## The net spin moment per atom and band gap on the k-point mesh of crystals that contain chromium

For 10 crystals that contain chromium, we collect here the net spin moment per atom and band gap on the k-point mesh as calculated with r2SCAN using VASP. We used crystal structures relaxed earlier with PBE+U. A gap below 0.1 eV counts as zero. The mean atomic mass in the table requires no calculation, since it follows from the formula.

| crystal | net moment per atom (μB) | mean atomic mass (u) | gap on the k-point mesh (eV) |
|---|---|---|---|
| Ba2CrAsO6 (Fm-3m) | 0.000 | 49.8 | 0.5 |
| V2CrCuO8 (C2/m) | 0.083 | 28.8 | 0.0 |
| Rb4Cr5O12 (P1) | 0.476 | 37.8 | 0.2 |
| Cr2BeO4 (Pnma) | 0.857 | 25.3 | 2.1 |
| MgCrHgF6 (P4_2nm) | 0.442 | 43.4 | 0.0 |
| La2LuCr3O9 (P6_3cm) | 0.000 | 50.2 | 0.0 |
| CrAgAuO4 (Pnma) | 0.000 | 60.1 | 1.5 |
| CrBO3 (R-3c) | 0.600 | 22.2 | 2.1 |
| Cr4Sb2O11 (C2/m) | 0.471 | 36.9 | 0.0 |
| Sr2Cr2O5 (Pbam) | 0.000 | 39.9 | 0.6 |

In this set the mean atomic mass and the net spin moment per atom pull in opposite directions: where the mean atomic mass is higher, the net spin moment per atom is mostly smaller. Rb4Cr5O12 does not fit this tendency: its mean atomic mass is higher than that of V2CrCuO8 (37.8 u against 28.8 u), yet its net spin moment per atom is larger (0.476 μB against 0.083 μB).